Calculated degree of spin polarisation near the Fermi level, maximum atomic spin moment and density of states near the Fermi level of crystals that contain tellurium

We calculated the degree of spin polarisation near the Fermi level, maximum atomic spin moment and density of states near the Fermi level of 11 crystals that contain tellurium. The calculations used PBEsol and were run in GPAW 26.7.0.

| crystal | degree of spin polarisation (%) | max. spin moment of an atom (μB) | DOS within 0.2 eV of the Fermi level (states/eV per atom) |
|---|---|---|---|
| Ba2CuTeO6 (I4/mmm) | 60 | 0.6 | 0.2 |
| CrAgTe2 (R3m) | 75 | 2.8 | 0.2 |
| MoTeO4 (Cmmm) | 90 | 1.6 | 0.3 |
| SrMnTeO (Cmcm) | 22 | 3.4 | 0.3 |
| RbMnTe2 (I-4m2) | 100 | 3.7 | 0.4 |
| Mn3Te2Se (Imm2) | 44 | 4.2 | 0.5 |
| GaIn2FeTe6 (P-6m2) | 24 | 2.1 | 0.6 |
| ZnCoTe2 (R3m) | 11 | 1.2 | 0.7 |
| Co2TeO (P3m1) | 29 | 2.1 | 0.7 |
| Fe4Te3S (Pmm2) | 17 | 2.0 | 0.7 |
| TiMoTe4 (P4/mmm) | 2 | 1.2 | 1.1 |

In general, a higher density of states near the Fermi level goes with a lower degree of spin polarisation near the Fermi level. An exception to the trend: RbMnTe2 has a higher density of states near the Fermi level than Ba2CuTeO6 (0.4 states/eV per atom against 0.2 states/eV per atom), but a higher degree of spin polarisation near the Fermi level (100 % against 60 %). Likewise, Mn3Te2Se and SrMnTeO run against the tendency. For Mn3Te2Se, the density of states near the Fermi level is 0.5 states/eV per atom and the degree of spin polarisation near the Fermi level is 44 %. For SrMnTeO, the values are 0.3 states/eV per atom and 22 %. So Mn3Te2Se has the higher density of states near the Fermi level but the higher degree of spin polarisation near the Fermi level.